The following table contains the maximum atomic spin moment and volume per atom of 10 crystals that contain oxygen. None of the values are measured. They were obtained from calculations with PBE in Quantum ESPRESSO 7.5.

| crystal | max. spin moment of an atom (μB) | volume per atom (Å³) |
|---|---|---|
| MgCoO3 (R-3) | 0.70 | 9.64 |
| TaFeGe2O6 (Fm-3m) | 0.85 | 11.48 |
| YCrO4 (I4_1/a) | 0.76 | 12.00 |
| BaSrRu2O6 (Fm-3m) | 0.96 | 12.86 |
| Mn3CrO8 (C2/m) | 2.26 | 9.41 |
| BaCo2Bi2O (P4/mmm) | 1.41 | 22.63 |
| SrVO3 (cubic perovskite) | 0.26 | 11.50 |
| HfTi2NbO8 (Pmmm) | 0.17 | 11.60 |
| Mg4MnO5 (R-3m) | 4.15 | 9.97 |
| NbCrO4 (I-4m2) | 2.38 | 12.21 |

In this table, the volume per atom and the maximum atomic spin moment show no clear relation to each other. Little separates YCrO4 and NbCrO4 in volume per atom (12.00 Å³ and 12.21 Å³), but their maximum atomic spin moment clearly differs, at 0.76 μB and 2.38 μB respectively. In this set, Mg4MnO5 stands at the top in maximum atomic spin moment, with 4.15 μB, and HfTi2NbO8 at the bottom, with 0.17 μB. These calculations say nothing about whether every crystal listed can actually be made, and some exist only on paper.